Phosphorus-doped crystals and their calculated distance to the site's neighbours, substitution energy and change in volume per atom

In the table below are the distance to the site's neighbours, substitution energy and change in volume per atom of 14 phosphorus-doped crystals. These values were not taken from elsewhere but calculated by us with PET-OMat-S in UPET 0.3.1.

```
crystal	crystal structure	defect	mean distance to neighbours (Å)	substitution energy (eV)	change in volume (%)
Si9Ge	R3m	P-doped, cell of 40 atoms	2.3702	0.1	-0.49
Si15Ge	P3m1	P-doped, cell of 48 atoms	2.3556	0.2	-0.43
SiGeSn	P3m1	P-doped, cell of 36 atoms	2.5473	0.2	0.07
Ge9Sn	R3m	P-doped, cell of 30 atoms	2.4749	0.3	-0.31
Ti2SeS	Pmm2	P-doped, +1.2% biaxial strain in the (010) plane, cell of 32 atoms	2.4872	0.5	0.20
WSiC2	P3m1	P-doped, −0.5% biaxial strain in the (0001) plane, cell of 32 atoms	2.1739	1.1	1.59
Cd6Te2SeS3	P3m1	P-doped, cell of 36 atoms	2.5085	1.1	-1.81
MgC2	I4/mmm	P-doped, cell of 24 atoms	1.5940	1.3	0.96
LaB4C2	Amm2	P-doped, cell of 28 atoms	1.9737	1.4	4.54
WB2	P6_3/mmc	P-doped, cell of 48 atoms	2.0114	1.6	1.37
Cd4TeSe3	P3m1	P-doped, +2.4% biaxial strain in the (0001) plane, cell of 32 atoms	2.5481	1.6	-0.31
Na2Te	Pnma	P-doped, cell of 24 atoms	3.0613	2.5	-2.65
TaNO	P2_1/c	P-doped, cell of 48 atoms	2.3865	4.5	2.36
BN	zinc blende	P-doped, cell of 54 atoms	1.7750	6.8	3.42
```

The table suggests that a larger change in volume per atom goes, more often than not, with a smaller distance to the site's neighbours. The comparison between P-doped SiGeSn and P-doped Si9Ge runs the other way. Although the change in volume per atom of P-doped SiGeSn is larger, at 0.07 % against −0.49 %, its distance to the site's neighbours is larger, at 2.5473 Å against 2.3702 Å. Among these crystals, P-doped LaB4C2 has the largest change in volume per atom, at 4.54 %, while P-doped Na2Te has the smallest, at −2.65 %. The defects are neutral, and their energies refer to atoms exchanged with the pure elements.